# Results for crystals that contain phosphorus: maximum zone-centre phonon frequency without LO shift and volume per atom

The table lists the maximum zone-centre phonon frequency without LO shift and volume per atom of 19 crystals that contain phosphorus, calculated with PET-MAD-S 1.6 in UPET 0.3.1.

```
crystal,structure,"max. phonon at Γ, no LO shift (cm⁻¹)",volume per atom (Å³)
Ga3In2Sb4P,R3m,340.1,29.568
MoP2,Cmc2_1,485.2,14.820
In6Sb3As2P,Pm,292.5,31.033
Cd3P2,P-3m1,246.7,21.436
SrBPF10,P-62m,1111.0,13.137
Cd2Pb2Sb3P,C2,271.8,33.785
Mg4PTe2Br,Pmm2,395.6,30.777
In5Sb3P2,R3m,310.9,31.064
In8Sb3P5,Pm,317.0,28.953
Al2PN,P4/mmm,584.7,12.346
TiCdAsP,R3m,423.8,24.724
AlIn3As3P,P3m1,413.8,26.304
AlB3P2N2,Amm2,896.9,10.098
Al3In3As5P,Cm,385.0,25.087
B3PN2,I-4m2,1051.2,7.596
ScP2S4I,P4/mmm,347.2,24.543
Al3GaP2N6,P3m1,707.7,10.830
AlInB2P4,R3m,747.9,16.958
LiFeP,P4/nmm,413.2,13.157
```

The volume per atom and the maximum zone-centre phonon frequency without LO shift tend to move in opposite directions: where the volume per atom is larger, the maximum zone-centre phonon frequency without LO shift is usually lower. Compare Mg4PTe2Br and Cd3P2: the volume per atom of Mg4PTe2Br is larger (30.777 Å³ against 21.436 Å³), while its maximum zone-centre phonon frequency without LO shift of 395.6 cm⁻¹ is higher than the 246.7 cm⁻¹ of Cd3P2. Of all entries, Cd2Pb2Sb3P reaches the largest volume per atom with 33.785 Å³, while B3PN2 stays at 7.596 Å³, the smallest value listed. SrBPF10 and LiFeP are almost equal in volume per atom, 13.137 Å³ and 13.157 Å³, while the maximum zone-centre phonon frequency without LO shift is 1111.0 cm⁻¹ for SrBPF10 and 413.2 cm⁻¹ for LiFeP.